Results for crystals that contain bismuth: volume per atom, bulk modulus and Debye temperature

With SevenNet, the volume per atom, bulk modulus and Debye temperature were computed at the SevenNet-0+D3(BJ) level for 12 crystals that contain bismuth, which are collected in the following table.

```
crystal        structure  volume per atom (Å³)  bulk modulus (GPa)  elastic Debye temperature (K)
LiTi2BiO6         P4/mmm                  11.5              185.04                            512
NbBiO4              P2/c                  13.4              110.44                            343
In3BiO6               R3                  13.8              135.71                            341
Bi4BrCl3O4          Amm2                  19.1               47.20                            222
NaHf2BiO6         P4/mmm                  13.6              168.51                            408
Bi4S4I3Cl             Pm                  28.8               22.33                            128
LiSn2BiO6         P4/mmm                  13.2              159.02                            465
InCdBiTe             R3m                  36.7               38.99                            116
NaZr2BiO6         P4/mmm                  14.1              164.39                            428
KLiBi2O6              R3                  13.9               85.07                            365
La3GdPt4Bi4        P-43m                  26.6               85.77                            171
Na2Sr6BiSbO12        R-3                  15.0               90.11                            400
```

The highest Debye temperature in the table is found for LiTi2BiO6 (512 K), the lowest for InCdBiTe (116 K). For most crystals in the table, a higher Debye temperature is accompanied by a higher bulk modulus.

An exception to this tendency is LiSn2BiO6: its Debye temperature is higher than that of NaHf2BiO6 (465 K against 408 K), yet its bulk modulus is lower (159.02 GPa against 168.51 GPa). Of the crystals listed, 9 contain oxygen. Their mean Debye temperature is 387 K, against 138 K for the remaining entries. A similar Debye temperature does not imply a similar bulk modulus, as seen for NaHf2BiO6 (408 K, 168.51 GPa) and Na2Sr6BiSbO12 (400 K, 90.11 GPa).